**Results for films that contain scandium: ionisation energy, electron affinity and band gap**

For 9 films that contain scandium, the ionisation energy, electron affinity and band gap were calculated with PBE, using CP2K. The results are given in the table below. The structures used here come from an earlier relaxation with LDA.

```
crystal	crystal structure	film	ionisation energy (eV)	electron affinity (eV)	band gap (eV)
ScZnAlO4(11-20)	R3m	8.0 Å	5.8	2.5	3.24
ScInN2(100)	C2/m	13.6 Å	4.1	2.5	1.63
ScIn3Te4(100)	I-42m	4.1 Å	5.0	4.3	0.68
ScAl2GaN4(110)	–	8 Å, Ga at the surface	4.8	3.6	1.23
ScNbCo2Sb2(11-20)	R3m	4.2 Å	3.9	3.8	0.17
RbScO2(11-20)	R-3m	9.6 Å	3.4	1.0	2.41
Sc2SeS2(100)	I-4m2	3.8 Å	6.0	4.5	1.47
ScGaN2(11-20)	R-3m	6.2 Å	4.0	2.9	1.15
LuScO3(11-20)	P3m1	6.9 Å	4.6	1.6	3.02
```

The largest band gap in the table belongs to ScZnAlO4(11-20) (3.24 eV), and the smallest belongs to ScNbCo2Sb2(11-20) (0.17 eV). In most cases, a larger band gap goes together with a smaller electron affinity. Comparing ScZnAlO4(11-20) with RbScO2(11-20) shows an exception. The band gap of ScZnAlO4(11-20) is larger (3.24 eV against 2.41 eV), while its electron affinity is larger (2.5 eV against 1.0 eV). Sc2SeS2(100) and ScNbCo2Sb2(11-20) likewise go against the tendency. With a band gap of 1.47 eV, Sc2SeS2(100) is above ScNbCo2Sb2(11-20) at 0.17 eV. Even so, the electron affinity of Sc2SeS2(100) is larger: 4.5 eV against 3.8 eV. Of the crystals in the table, 3 contain oxygen. Their mean band gap is 2.89 eV, while the remaining crystals average 1.05 eV.